# Crystals with the rock-salt structure: volume per atom and shortest interatomic distance

For 6 crystals with the rock-salt structure, the table gives volume per atom and shortest interatomic distance as calculated with r2SCAN in the unnamed code. Mean atomic masses are taken from the formulas, not from the calculations.

| crystal | mean atomic mass (u) | volume per atom (Å³) | shortest distance (Å) |
|---|---|---|---|
| VN | 32.47 | 8.63 | 2.05 |
| FeO | 35.92 | 9.70 | 2.13 |
| HfN | 96.25 | 11.59 | 2.26 |
| EuO | 83.98 | 16.07 | 2.52 |
| PdGe | 89.53 | 17.23 | 2.58 |
| SbP | 76.37 | 21.96 | 2.80 |

SbP has the largest volume per atom, 21.96 Å³, and VN the smallest, 8.63 Å³. Sorted by volume per atom, the crystals stand in exactly the same order as sorted by shortest interatomic distance.